Density, lattice parameter b and lattice parameter a of crystals of space group Pnc2

The table lists the density, lattice parameter b and lattice parameter a of 6 crystals of space group Pnc2, calculated with rigid-ion Morse in LAMMPS.

| crystal | density (g/cm³) | b (Å) | a (Å) |
|---|---|---|---|
| SnSiO4 | 5.54 | 4.6551 | 4.7410 |
| TiGeO4 | 5.17 | 4.4910 | 4.8565 |
| GeSnO4 | 6.65 | 4.6247 | 4.9648 |
| TiSnO4 | 5.73 | 4.6803 | 5.0723 |
| ZrTiO4 | 4.87 | 4.7587 | 5.1234 |
| ZrSnO4 | 6.19 | 4.8284 | 5.2750 |

Crystals with a larger lattice parameter b tend to have a larger lattice parameter a. The tendency does not hold for SnSiO4 and TiGeO4. Although SnSiO4 has a larger lattice parameter b, 4.6551 Å against 4.4910 Å, its lattice parameter a of 4.7410 Å is smaller than the 4.8565 Å of TiGeO4. The values of lattice parameter a span from 5.2750 Å for ZrSnO4 down to 4.7410 Å for SnSiO4.